**Table of crystals of space group I-4m2 that contain vanadium with density and mean nearest-neighbour distance**

I computed density and mean nearest-neighbour distance for 13 crystals of space group I-4m2 that contain vanadium with PBEsol, using the unnamed plane-wave code. The results are in the table. Unlike the other columns, the mean atomic mass needs no calculation. The formula gives it.

| crystal | mean atomic mass (u) | density (g/cm³) | mean nearest-neighbour distance (Å) |
|---|---|---|---|
| VWO4 | 50 | 8.125 | 1.931 |
| TaNb2VC4 | 58 | 9.193 | 2.168 |
| V2Ge2SnC | 63 | 6.001 | 2.245 |
| VCoB2 | 33 | 6.633 | 1.958 |
| VGaCu4O8 | 36 | 5.467 | 1.831 |
| Ba2VMnSb4 | 108 | 6.315 | 2.970 |
| Lu2VAsO8 | 50 | 6.636 | 1.791 |
| ZrVN2Cl | 41 | 4.537 | 2.042 |
| TiVO4 | 27 | 4.128 | 1.908 |
| VWC | 82 | 11.753 | 2.003 |
| NbVO4 | 35 | 4.816 | 1.969 |
| VSbO4 | 39 | 5.273 | 1.994 |
| ZrTaV4 | 79 | 8.648 | 2.667 |

- VWC has the highest density in the table, 11.753 g/cm³. TiVO4 has the lowest, 4.128 g/cm³.
- A higher density tends to go with a higher mean atomic mass, though not in every case.
- One exception: TaNb2VC4 has a higher density than Ba2VMnSb4, 9.193 g/cm³ against 6.315 g/cm³, but its mean atomic mass is lower, 58 u against 108 u.
- I note that Ba2VMnSb4 has the heavier atoms and still the lower density. The reason is the space per atom, 28.51 Å³ for Ba2VMnSb4 compared with 10.52 Å³ for TaNb2VC4.